Maximum shift of a host atom and outward shift of the neighbours in point defects in crystals that contain antimony

The values in the following table are the maximum shift of a host atom and outward shift of the neighbours of 17 point defects in crystals that contain antimony. I obtained them from PBEsol calculations carried out in the unnamed plane-wave code.

```
crystal      crystal structure                                                                         defect  max. shift of a host atom (Å)  mean outward shift of neighbours (Å)
In5Sb2AsP2                 R3m                           In vacancy (next to 1 As and 3 Sb), cell of 29 atoms                           0.62                                 -0.57
GaIn4Sb3As2                 Cm                                     In vacancy (site 4 of 4), cell of 29 atoms                           0.65                                 -0.52
GaIn3Sb4                 I-42m                                     In vacancy (site 2 of 2), cell of 39 atoms                           0.48                                 -0.48
In2SbAs                  P-4m2                                                   In vacancy, cell of 31 atoms                           0.60                                 -0.46
Al3Ga4Sb7                   Cm                                     Sb vacancy (site 4 of 7), cell of 41 atoms                           0.77                                 -0.43
Al6Sb3As2P                P3m1                                     Sb vacancy (site 2 of 3), cell of 47 atoms                           0.46                                 -0.34
Al6SbAs5                  P3m1                                     As vacancy (site 2 of 5), cell of 47 atoms                           0.58                                 -0.32
In3Sb2As                  Imm2         Sb vacancy, +2.25% biaxial strain in the (001) plane, cell of 29 atoms                           0.71                                 -0.27
Al2SbAs                   P3m1                              As-on-Sb antisite (site 3 of 3), cell of 48 atoms                           0.19                                 -0.13
AlIn3Sb3N                  R3m  Al-on-Sb antisite, +1.2% biaxial strain in the (0001) plane, cell of 32 atoms                           0.52                                 -0.12
Mg3Sb2                   P-3m1                                                   Sb vacancy, cell of 44 atoms                           0.44                                 -0.10
Sb4Te3Se3                 C2/m                              Se-on-Te antisite (6-fold site), cell of 30 atoms                           0.14                                 -0.09
SrCuSb                P6_3/mmc                                                   Cu vacancy, cell of 23 atoms                           0.04                                 -0.02
NaCdSb                    Pnma                                            Cd-on-Na antisite, cell of 24 atoms                           0.20                                 -0.01
Zn2BiSbO6                  R-3                                            Zn-on-Sb antisite, cell of 40 atoms                           0.23                                  0.07
Bi2Sb2Te5Se                  –             Te-on-Bi antisite (next to 1 Se and 5 Te), sheet, cell of 20 atoms                           0.54                                  0.07
AlInSbAs                  P3m1                                            Sb-on-In antisite, cell of 36 atoms                           0.14                                  0.12
```

No crystal here exceeds the outward shift of the neighbours of the Sb-on-In antisite in AlInSbAs, which is 0.12 Å, and none falls below that of the In vacancy in In5Sb2AsP2, which is -0.57 Å. A larger outward shift of the neighbours mostly goes with a smaller maximum shift of a host atom in this table. The tendency does not hold for the Te-on-Bi antisite in Bi2Sb2Te5Se and the As-on-Sb antisite in Al2SbAs: with 0.07 Å the outward shift of the neighbours of the Te-on-Bi antisite in Bi2Sb2Te5Se is larger than the -0.13 Å of the As-on-Sb antisite in Al2SbAs, while the maximum shift of a host atom of the Te-on-Bi antisite in Bi2Sb2Te5Se, 0.54 Å, is larger than that of the As-on-Sb antisite in Al2SbAs, 0.19 Å. The Sb vacancy in In3Sb2As and the In vacancy in GaIn3Sb4 depart from the tendency as well. Although the Sb vacancy in In3Sb2As has the larger outward shift of the neighbours of the two (-0.27 Å versus -0.48 Å), its maximum shift of a host atom (0.71 Å) is larger than that of the In vacancy in GaIn3Sb4 (0.48 Å). The 3 crystals that contain gallium have a mean outward shift of the neighbours of -0.48 Å. The others average -0.15 Å.